**Single layers that contain sulfur: calculated electron affinity, band gap and ionisation energy**

The table below collects the electron affinity, band gap and ionisation energy of 9 single layers that contain sulfur, all of which were calculated at the WC level with GPAW. The geometries entering these calculations stem from an earlier relaxation with PBE.

```
crystal    electron affinity (eV)  band gap (eV)  ionisation energy (eV)
PtSn3S8                       5.0          1.533                    6.50
SnSeS                         5.3          0.843                    6.14
HfSnS4                        6.3          0.266                    6.60
MoS2                          4.3          1.640                    5.98
ZrSnS4                        6.4          0.238                    6.59
ZrSn3S8                       6.0          0.783                    6.81
CrSiTeS2                      4.6          0.898                    5.54
Hf2TiSeS5                     5.6          0.359                    5.97
PtS2                          4.6          1.715                    6.36
```

The ionisation energy spans the range from 5.54 eV for CrSiTeS2 to 6.81 eV for ZrSn3S8. In most of these crystals a larger electron affinity is matched by a higher ionisation energy, although this holds as a tendency rather than a rule. One pair that goes against it is Hf2TiSeS5 and PtS2. Although Hf2TiSeS5 has the larger electron affinity, 5.6 eV compared with 4.6 eV, its ionisation energy of 5.97 eV is lower than the 6.36 eV of PtS2. A similar exception appears for ZrSnS4 and ZrSn3S8. Here ZrSnS4 shows the larger electron affinity (6.4 eV versus 6.0 eV), and yet the ionisation energy of ZrSnS4, 6.59 eV, is lower than the 6.81 eV obtained for ZrSn3S8. The 5 crystals that contain tin have a mean ionisation energy of 6.53 eV, compared with 5.96 eV for the remainder.